Below are calculated band gap and volume per atom for 12 crystals that contain nitrogen. Method: PBE, program: VASP. The mean atomic mass column isn't a calculated result. It follows directly from the formula. Measured volumes are usually a little smaller than those from PBE, so measured densities tend to be a bit higher. Calculations like these don't tell us whether all of these crystals can actually be made. Some of them exist only on paper.

| crystal | band gap (eV) | volume per atom (Å³) | mean atomic mass (u) |
|---|---|---|---|
| ZrSi4GeN8 (R3m) | 1.35 | 9.7 | 27.7 |
| YScAlGaN4 (P2/m) | 0.73 | 11.7 | 35.8 |
| Sc5GaN6 (P2/m) | 0.33 | 11.3 | 31.5 |
| HfCr2AlN4 (P2/m) | 0.00 | 9.6 | 45.7 |
| HfTa2NbN4 (Cmmm) | 0.00 | 11.0 | 86.2 |
| ZnIn4SnN6 (Cm) | 0.00 | 15.4 | 60.6 |
| Al2Ga3InN6 (Pm) | 1.49 | 12.0 | 38.5 |
| Nb3N2 (R-3m) | 0.00 | 12.6 | 61.3 |
| Al3BN4 (P3m1) | 4.20 | 9.5 | 18.5 |
| Mg2NF (P-3m1) | 0.26 | 12.0 | 20.4 |
| Al2GaSbN2 (P2_1) | 0.63 | 15.3 | 45.6 |
| HfWN (Cm) | 0.00 | 13.6 | 125.4 |

- On the whole, band gap goes down as mean atomic mass goes up: where the mean atomic mass is higher, the band gap tends to be smaller.
- Al2Ga3InN6 and Mg2NF go against this. Al2Ga3InN6 has the higher mean atomic mass of the two (38.5 u against 20.4 u), yet its band gap is larger: 1.49 eV against 0.26 eV.
- For the 5 crystals that contain aluminium, the band gap averages 1.41 eV. The others average 0.28 eV.